### Point defects in crystals that contain zinc and their calculated maximum gap near the Fermi level, defect formation energy and outward shift of the neighbours

Table 1 gives calculated values of maximum gap near the Fermi level, defect formation energy and outward shift of the neighbours for 8 point defects in crystals that contain zinc. The calculations used HSE06 and were run in the unnamed plane-wave code.

```
crystal	crystal structure	defect	max. gap near the Fermi level (eV)	defect formation energy (eV)	mean outward shift of neighbours (Å)
Zn3Cd4SeS6	R3m	S vacancy (site 5 of 6), cell of 41 atoms	1.65	4.1	-0.1
Zn3CdHg3Te7	R3m	Hg-on-Zn antisite (site 1 of 3), cell of 42 atoms	0.69	0.6	0.1
ScZn3GaO6	R3m	O vacancy (site 3 of 6), cell of 32 atoms	1.76	4.5	-0.1
ZnCd4Te4Se	I-4m2	Te-on-Cd antisite (next to 2 Se and 2 Te), cell of 30 atoms	0.72	3.1	0.1
ZnN6	C2	N vacancy (site 6 of 8), cell of 41 atoms	2.45	0.3	-0.6
Zn3Hg2Se5	R3m	Se vacancy (site 2 of 5), cell of 29 atoms	1.11	1.8	-0.4
Zn7Te4S3	Imm2	S vacancy (site 1 of 2), cell of 27 atoms	1.51	3.7	-0.1
MgZn6Te2Se5	R3m	Se vacancy (site 1 of 5), cell of 41 atoms	1.23	3.8	0.0
```

The data show a tendency for the outward shift of the neighbours and the maximum gap near the Fermi level to move in opposite directions. A crystal with a larger outward shift of the neighbours mostly has a smaller maximum gap near the Fermi level. The trend does not hold for the S vacancy in Zn3Cd4SeS6 relative to the Se vacancy in Zn3Hg2Se5. The outward shift of the neighbours is larger for the S vacancy in Zn3Cd4SeS6 (-0.1 Å) than for the Se vacancy in Zn3Hg2Se5 (-0.4 Å). The maximum gap near the Fermi level of the S vacancy in Zn3Cd4SeS6 (1.65 eV) is nonetheless larger than that of the Se vacancy in Zn3Hg2Se5 (1.11 eV). Defects here are uncharged. The pure elements serve as the reservoir for atoms added or removed.